Films with (001) faces compared by work function and density of states near the Fermi level

The table below gathers 13 films with (001) faces and gives their work function and density of states near the Fermi level, all calculated with PBE in CP2K 2026.2.

```
crystal        crystal structure                     film  work function (eV)  DOS within 0.2 eV of the Fermi level (states/eV per atom)
HfN(001)               rock salt                   13.6 Å               2.174                                                       0.28
NiSi(001)                  P2_13                    9.0 Å               4.780                                                       0.34
In2Au(001)                     –  14 Å, Au at the surface               4.812                                                       0.35
Ti2Nb3C5(001)                  –  11 Å, Ti at the surface               4.037                                                       0.42
TiWO4(001)                  P2/c                    7.3 Å               4.407                                                       0.43
HfTiSi4(001)                P2/c                   12.2 Å               4.783                                                       0.48
CoNiSi2(001)                P2_1                   13.4 Å               4.728                                                       0.49
Ti2W7(001)                     –  14 Å, Ti at the surface               3.202                                                       0.80
TiB(001)                    Pnma                    4.6 Å               3.658                                                       1.01
Ti2Zn(001)                I4/mmm                   21.4 Å               3.579                                                       1.22
Ti3Sn(001)                  Cmcm                    9.5 Å               4.382                                                       1.41
Rh(001)                        –  12 Å, Rh at the surface               5.130                                                       1.52
Ti(001)                        –  12 Å, Ti at the surface               4.012                                                       2.11
```

No consistent relation between the work function and the density of states near the Fermi level emerges from these values.